This table gives the distance to the site's neighbours and change in volume per atom of 16 point defects in crystals that contain silicon, as obtained from PBE calculations carried out in the unnamed code.

| crystal | crystal structure | defect | mean distance to neighbours (Å) | change in volume (%) |
|---|---|---|---|---|
| TiTaSi4 | F222 | Nb-doped, cell of 36 atoms | 2.87 | 0.3 |
| Si5Ge3Sn6 | Cm | 16.7% Sb | 2.82 | 0.6 |
| SiGe2Sn | Pm | 8.33% Sb | 2.81 | 2.5 |
| Ni3W2Si | P6_3/mmc | 8.33% Nb | 2.81 | 0.6 |
| HfTiSi4 | C2/m | 12.5% Al | 2.71 | 1.0 |
| SiGe5Sn4 | Imm2 | 25% Sb | 2.69 | 1.6 |
| Ti7PtSi8 | Pm | Ga-doped, cell of 32 atoms | 2.65 | 0.6 |
| Ni3PtSi4 | Pm | 8.33% Pd | 2.61 | 1.4 |
| Co3IrSi4 | R3 | Ni-doped, cell of 32 atoms | 2.56 | −1.3 |
| Si2GeSn | P3m1 | 25% Ga | 2.52 | 1.7 |
| SiGe3 | Cm | 11.1% Ga | 2.48 | 0.3 |
| Si3Ge | P3m1 | 11.1% As | 2.45 | 0.0 |
| SiGe6C | P3m1 | Ga-doped, cell of 32 atoms | 2.40 | 0.4 |
| Co4NiSi10 | R-3m | Ga-doped, cell of 45 atoms | 2.40 | 0.6 |
| SiGeSnN4 | P2_1/m | Ce-doped, cell of 28 atoms | 2.18 | 2.2 |
| MoSiC2 | R3m | Ga-doped, cell of 28 atoms | 2.07 | 1.4 |

- In this table, the distance to the site's neighbours and the change in volume per atom show no clear relation to each other.
- The distance to the site's neighbours is largest for Nb-doped TiTaSi4 (2.87 Å) and smallest for Ga-doped MoSiC2 (2.07 Å).
- The mean distance to the site's neighbours is 2.74 Å for the 3 crystals that contain titanium and 2.52 Å for all other entries.
- The distance to the site's neighbours hardly distinguishes Si5Ge3Sn6 with 16.7% Sb (2.82 Å) from SiGe2Sn with 8.33% Sb (2.81 Å), but the change in volume per atom does: 0.6 % against 2.5 %.